We look at the elastic constant C11, product of resistivity and mean free path and Drude plasma energy of 16 elemental crystals. The numbers are calculated, not measured. The method is r2SCAN, and the program is VASP.

```
crystal        C11 (GPa)  resistivity × mean free path (×10⁻¹⁶ Ω m²)  Drude plasma energy (eV)
Rh (fcc)             453                                        3.25                     10.28
Ru (fcc)             507                                        3.52                     10.73
Tc (fcc)             456                                        3.55                     10.60
Pt (fcc)             331                                        3.61                      8.80
Ir (fcc)             634                                        3.75                     10.69
Fe (hcp)             588                                        4.13                      7.01
Pd (fcc)             217                                        4.47                      7.28
Ru (hcp)             613                                        4.63                      8.96
Ti (fcc)             137                                        5.91                      5.66
Cu (fcc)             202                                        6.60                      9.29
La (fcc)              31                                        8.01                      5.44
Pb (fcc)              53                                        8.19                      9.49
Ag (fcc)             126                                        8.51                      9.33
Li (fcc)              15                                        9.59                      6.90
Tl (bcc)              36                                        9.63                      8.39
La (P6_3/mmc)         44                                       11.78                      4.02
```

Crystals with a higher elastic constant C11 mostly have a smaller product of resistivity and mean free path. This is a tendency, not a strict rule. One exception is Ir against Rh. Ir has the higher elastic constant C11 (634 GPa against 453 GPa). Yet its product of resistivity and mean free path is larger: 3.75 ×10⁻¹⁶ Ω m² against 3.25 ×10⁻¹⁶ Ω m². Of all crystals in the table, Ir has the highest elastic constant C11, at 634 GPa. The lowest elastic constant C11 belongs to Li, at 15 GPa.